Computed density and mean nearest-neighbour distance for a set of crystals that contain germanium

Using the unnamed code at the r2SCAN level, the density and mean nearest-neighbour distance were computed for 14 crystals that contain germanium, and the table below reports them. The mean atomic mass is not a calculated result. It follows directly from the chemical formula.

| crystal | structure | density (g/cm³) | mean nearest-neighbour distance (Å) | mean atomic mass (u) |
|---|---|---|---|---|
| Hf5Ge3 | P6_3/mcm | 12.16 | 2.733 | 139 |
| Mo2SiGe3 | Amm2 | 8.29 | 2.636 | 73 |
| SiGe2Pb | P-4m2 | 6.07 | 2.514 | 95 |
| GeC | Iba2 | 6.08 | 1.760 | 42 |
| NiPt3SiGe3 | Pm | 12.04 | 2.420 | 111 |
| W2Si3Ge | Cmmm | 10.51 | 2.607 | 87 |
| Zn2SiGeN4 | P2_1 | 5.25 | 1.820 | 36 |
| Nb2GeSn | P-6m2 | 6.02 | 2.561 | 94 |
| Ag2GeS3 | Cmc2_1 | 4.76 | 2.311 | 64 |
| Li6WGeS8 | P-42m | 2.15 | 2.298 | 35 |
| GeSn2TeSe3 | Cm | 5.86 | 2.797 | 96 |
| NbSi3Ge2C2 | P3m1 | 4.47 | 2.046 | 43 |
| Ge3Sn3N8 | Pm | 5.64 | 1.890 | 49 |
| SiGe2Sn | Pmn2_1 | 4.90 | 2.451 | 73 |

In general, a higher mean atomic mass goes along with a larger mean nearest-neighbour distance in these crystals, with some exceptions. Not every pair fits the tendency. The mean atomic mass of NiPt3SiGe3 (111 u) is higher than that of Mo2SiGe3 (73 u), but the mean nearest-neighbour distance of NiPt3SiGe3, 2.420 Å, is smaller than the 2.636 Å found for Mo2SiGe3. The largest mean nearest-neighbour distance in this set belongs to GeSn2TeSe3 (2.797 Å), and the smallest mean nearest-neighbour distance belongs to GeC (1.760 Å).